Computed minimum optical phonon frequency, bulk modulus, maximum zone-centre phonon frequency without LO shift and Young's modulus of selected crystals that contain arsenic

For this report I calculated the minimum optical phonon frequency, bulk modulus, maximum zone-centre phonon frequency without LO shift and Young's modulus of 9 crystals that contain arsenic, using PET-OMat-S in UPET 0.3.1, and the results are gathered in the table below.

```
crystal         structure  min. optical phonon at Γ (cm⁻¹)  bulk modulus (GPa)  max. phonon at Γ, no LO shift (cm⁻¹)  Young's modulus (GPa)
BaPd2AsP             P4mm                             81.2                  59                                   265                   67.8
Nb3Si4As2            C222                            119.2                 158                                   377                  262.8
LiHgAs       half-Heusler                            106.2                  46                                   210                   54.6
GaIn3Sb2As2           R3m                             29.9                  43                                   203                   56.4
VMnSbAs              P3m1                            145.9                  67                                   239                   94.8
GaIn3Bi3As           Pmm2                             21.3                  34                                   181                   43.0
AlNi2As            Pmn2_1                            115.2                 129                                   338                  112.0
CuRhSbAs             P3m1                             84.7                 102                                   230                   51.8
Al3Ga2SbAs4         I-4m2                             55.5                  60                                   366                   89.9
```

Looking at the maximum zone-centre phonon frequency without LO shift, the two ends of the range are Nb3Si4As2 at 377 cm⁻¹ and GaIn3Bi3As at 181 cm⁻¹. Crystals whose Young's modulus is higher mostly turn out to have a higher maximum zone-centre phonon frequency without LO shift as well. GaIn3Sb2As2 goes against this. Its Young's modulus is higher than that of CuRhSbAs (56.4 GPa against 51.8 GPa), yet its maximum zone-centre phonon frequency without LO shift is lower (203 cm⁻¹ against 230 cm⁻¹).